**Computed values for crystals of three elements: maximum atomic spin moment and band gap**

For 14 crystals of three elements, the maximum atomic spin moment and band gap were calculated with HSE06 using VASP, and the results are collected in the following table. Before these calculations, the structures had been relaxed with r2SCAN. The mean atomic mass is not a result of the calculations. It follows directly from the chemical formula.

```
crystal                    max. spin moment of an atom (μB)  band gap (eV)  mean atomic mass (u)
CaMnO2 (P4/mmm)                                        4.59            2.1                    32
TiMnO3 (R3c)                                           4.55            2.8                    30
MnCdS2 (Cm)                                            4.46            2.6                    58
MnCr2S4 (spinel)                                       4.44            1.9                    41
MnAu2Sn (Heusler)                                      4.38            0.0                   142
YFeO3 (P6_3/mmc)                                       4.22            2.1                    39
LaMnO3 (cubic perovskite)                              3.85            0.0                    48
Cr2SbTe (P-6m2)                                        3.76            0.0                    88
BaNiF4 (Cmc2_1)                                        1.80            5.5                    45
V3MoO8 (C2/m)                                          1.71            0.0                    31
VSnO4 (Cmmm)                                           1.01            2.7                    39
Cu2SiO4 (I-42m)                                        0.77            2.8                    31
CuWO4 (P-1)                                            0.77            2.8                    52
BaCuO2 (Pmma)                                          0.67            0.0                    58
```

The largest maximum atomic spin moment in the table belongs to CaMnO2 (4.59 μB), while BaCuO2 has the smallest (0.67 μB). For the crystals listed, the mean atomic mass and the maximum atomic spin moment appear to vary independently of each other. The mean maximum atomic spin moment is 0.74 μB among the 3 crystals that contain copper and 3.52 μB among those that do not.